**Table of maximum atomic spin moment and density of states near the Fermi level for point defects in crystals that contain sulfur**

Listed here are maximum atomic spin moment and density of states near the Fermi level for 14 point defects in crystals that contain sulfur. The values were obtained from calculations with LDA in SIESTA. The geometries used here were obtained from an earlier relaxation with PBE+D3(BJ).

| crystal | crystal structure | defect | max. spin moment of an atom (μB) | DOS within 0.4 eV of the Fermi level (states/eV per atom) |
|---|---|---|---|---|
| TaWS4 | P-6m2 | Fe-doped, cell of 24 atoms | 1.287 | 0.486 |
| V2TeSeS2 | P3m1 | 12.5% Sc | 0.804 | 0.777 |
| Nb2W2Se3S5 | P3m1 | 25% V | 0.715 | 0.443 |
| ZrWS4 | P-6m2 | V-doped, cell of 24 atoms | 0.684 | 0.283 |
| VSnS4 | P2/m | Sb-doped, cell of 24 atoms | 0.666 | 0.530 |
| ZrVS4 | P-6m2 | Cl-doped, +1% biaxial strain in the (0001) plane, cell of 24 atoms | 0.550 | 0.610 |
| VWSe2S2 | P3m1 | Bi-doped, cell of 24 atoms | 0.493 | 0.563 |
| VMoS4 | P-6m2 | P-doped, cell of 24 atoms | 0.471 | 0.474 |
| VSbS4 | P-6m2 | Pb-doped, cell of 24 atoms | 0.267 | 0.620 |
| NbVS4 | P-6m2 | Nb vacancy, cell of 23 atoms | 0.006 | 0.651 |
| VWS4 | P-6m2 | Bi-doped, cell of 24 atoms | 0.001 | 0.359 |
| VWTe2S2 | P-6m2 | Br-doped, cell of 24 atoms | 0.001 | 0.389 |
| VMoSe2S2 | P3m1 | Se vacancy (next to 3 Mo), cell of 23 atoms | 0.000 | 0.513 |
| NbWSe2S2 | P-6m2 | V-doped, cell of 24 atoms | 0.000 | 0.405 |

Across the table, the density of states near the Fermi level shows no clear dependence on the maximum atomic spin moment.